## The effective electron mass, formation energy and minimum direct gap of crystals of space group Cm that contain sulfur

This table collects the effective electron mass, formation energy and minimum direct gap of 9 crystals of space group Cm that contain sulfur. Each value was calculated in VASP with r2SCAN+D3(BJ).

\begin{tabular}{lrrr}
\hline
crystal & electron mass (mₑ) & formation energy (eV/atom) & minimum direct gap (eV) \\
\hline
Hf2TiSe3S3 & 0.556 & -1.6286 & 0.56 \\
TiSn3SeS7 & 0.769 & -0.7513 & 0.69 \\
In3TeSeS & 0.161 & -0.5976 & 0.91 \\
ZrHf3Se3S5 & 0.587 & -1.7634 & 0.97 \\
In8Se5S3 & 0.143 & -0.6911 & 1.03 \\
Zr2HfSnS8 & 0.581 & -1.5248 & 1.28 \\
GaIn3S4 & 0.189 & -0.7436 & 1.28 \\
W3Se2S4 & 0.571 & -0.8534 & 1.57 \\
Ga2SeS & 0.324 & -0.6710 & 2.14 \\
\hline
\end{tabular}

Crystals with a larger effective electron mass tend to have a lower formation energy. The comparison of TiSn3SeS7 with Hf2TiSe3S3 departs from the trend: the effective electron mass is 0.769 mₑ for TiSn3SeS7 and 0.556 mₑ for Hf2TiSe3S3, but the formation energy is -0.7513 eV/atom and -1.6286 eV/atom, so TiSn3SeS7 has the higher value.